**Work function and density of states near the Fermi level for a set of films with (11-20) faces**

The table below lists the work function and density of states near the Fermi level of 10 films with (11-20) faces, calculated with PBEsol in VASP.

```
crystal             crystal structure                    film  work function (eV)  DOS within 0.2 eV of the Fermi level (states/eV per atom)
ThHg2(11-20)                        –  7 Å, Hg at the surface               4.137                                                       0.97
TiS(11-20)                    WC type                   8.1 Å               3.663                                                       0.93
NbVC(11-20)                      P3m1                   7.5 Å               3.494                                                       0.77
TaC(11-20)                          –  11 Å, C at the surface               4.120                                                       0.61
NbP(11-20)                    WC type                   9.9 Å               4.075                                                       0.54
TiTaWC3(11-20)                   P3m1                   7.7 Å               4.182                                                       0.50
HfB2(11-20)                    P6/mmm                   9.4 Å               4.352                                                       0.48
Al3Ga3Cu3Ir(11-20)                  –  8 Å, Ga at the surface               4.690                                                       0.27
Si3GeSnC3(11-20)                 P3m1                   8.4 Å               4.667                                                       0.27
Sn(11-20)                         R-3        18.3 Å, H-capped               4.379                                                       0.09
```

The density of states near the Fermi level is highest for ThHg2(11-20) and lowest for Sn(11-20), with values of 0.97 states/eV per atom and 0.09 states/eV per atom. Crystals with a higher density of states near the Fermi level mostly have a smaller work function. ThHg2(11-20) goes against this trend. Its density of states near the Fermi level is higher than that of NbVC(11-20), 0.97 states/eV per atom against 0.77 states/eV per atom. Yet its work function is larger, 4.137 eV against 3.494 eV.